## Computed work function and mean nearest-neighbour distance for a set of films that contain aluminium

The table lists the work function and mean nearest-neighbour distance of 10 films that contain aluminium, calculated with rev-vdW-DF2 in CP2K.

| crystal | crystal structure | film | work function (eV) | mean nearest-neighbour distance (Å) |
|---|---|---|---|---|
| Ti2AlCu(110) | Pmmm | 4.6 Å | 4.58 | 2.575 |
| AlGa2As2N(100) | I-4m2 | 5.7 Å | 4.84 | 2.219 |
| Al2InAg3(100) | – | 7 Å, Al at the surface | 4.52 | 2.883 |
| AlRu(110) | – | 12 Å, Al at the surface | 5.04 | 2.559 |
| AlMoSi(001) | – | 8 Å, Al at the surface | 3.59 | 2.601 |
| Al2CS(11-20) | R-3m | 4.8 Å | 4.13 | 2.046 |
| ZrAl2Ru3(110) | – | 12 Å, Zr at the surface | 4.55 | 2.564 |
| AlSn2P3(100) | – | 12 Å, Al at the surface | 5.01 | 2.493 |
| AlPt2Ge3(100) | – | 12 Å, Al at the surface | 4.46 | 2.484 |
| TiAl2Ru3(110) | – | 12 Å, Ti at the surface | 5.01 | 2.558 |

In terms of work function, AlRu(110) comes top with 5.04 eV and AlMoSi(001) bottom with 3.59 eV. The mean nearest-neighbour distance shows no obvious dependence on the work function across the table. Averaged over the 3 crystals that contain ruthenium, the work function is 4.87 eV, compared with 4.45 eV for the others.